UPET calculations at the PET-OMat-S level gave the substitution energy and distance to the site's neighbours of the 9 point defects in crystals that contain tungsten listed here.

\begin{tabular}{lrrrr}
\hline
crystal & crystal structure & defect & substitution energy (eV) & mean distance to neighbours (Å) \\
\hline
TiTa2WSi4 & Pmm2 & Mo-doped, cell of 32 atoms & 0.04 & 2.78 \\
W & bcc & Fe-doped, cell of 32 atoms & 1.05 & 2.74 \\
W2MoSi6 & Immm & Zn-doped, cell of 27 atoms & 1.13 & 2.65 \\
TaWMo3P5 & P3m1 & B-doped, cell of 40 atoms & 1.49 & 2.41 \\
W2MoC3 & P-6m2 & B-doped, cell of 24 atoms & 0.47 & 2.23 \\
WSiGe & P4/mmm & Sn-doped, cell of 24 atoms & 1.19 & 2.77 \\
WTe2 & – & Mo-doped, sheet, cell of 36 atoms & -0.61 & 2.74 \\
ThWB4 & Cmmm & Ba-doped, cell of 24 atoms & 3.79 & 2.98 \\
W3Se5S & – & Br-doped, sheet, cell of 36 atoms & 0.93 & 2.63 \\
\hline
\end{tabular}

The distance to the site's neighbours ranges from 2.23 Å for B-doped W2MoC3 to 2.98 Å for Ba-doped ThWB4. No clear trend links substitution energy and distance to the site's neighbours across these crystals. Mean distance to the site's neighbours: 2.43 Å for the 3 crystals that contain molybdenum, 2.77 Å for the rest. Defect energies are given for neutral defects, with atoms exchanged with the pure elements.